**Calculated band gap on the k-point mesh, maximum atomic spin moment and formation energy for crystals of space group Imma**

We calculated the band gap on the k-point mesh, maximum atomic spin moment and formation energy of 10 crystals of space group Imma with PBE+U, using VASP 6.6.1, and list them in the table. Zero stands for any gap under 0.1 eV.

| crystal | gap on the k-point mesh (eV) | max. spin moment of an atom (μB) | formation energy (eV/atom) |
|---|---|---|---|
| Mn2SnO4 | 0.16 | 4.60 | -2.06 |
| Li2MnGaF7 | 3.30 | 4.67 | -2.97 |
| RbMgNiF6 | 2.12 | 2.33 | -2.87 |
| CsFeNiF6 | 3.22 | 4.42 | -2.71 |
| KVFeF6 | 2.26 | 3.78 | -3.01 |
| MnAlTl2F7 | 3.22 | 4.69 | -2.99 |
| Co2TcO4 | 0.00 | 2.72 | -1.54 |
| CsVTlF6 | 0.18 | 1.04 | -2.86 |
| KCrAgF6 | 0.00 | 2.83 | -2.54 |
| NbFeO2F2 | 0.00 | 3.77 | -2.58 |

The formation energy and the band gap on the k-point mesh largely run against each other: a higher formation energy usually comes with a smaller band gap on the k-point mesh. One exception is Mn2SnO4, which has a higher formation energy than NbFeO2F2 (-2.06 eV/atom against -2.58 eV/atom) but a larger band gap on the k-point mesh (0.16 eV against 0.00 eV).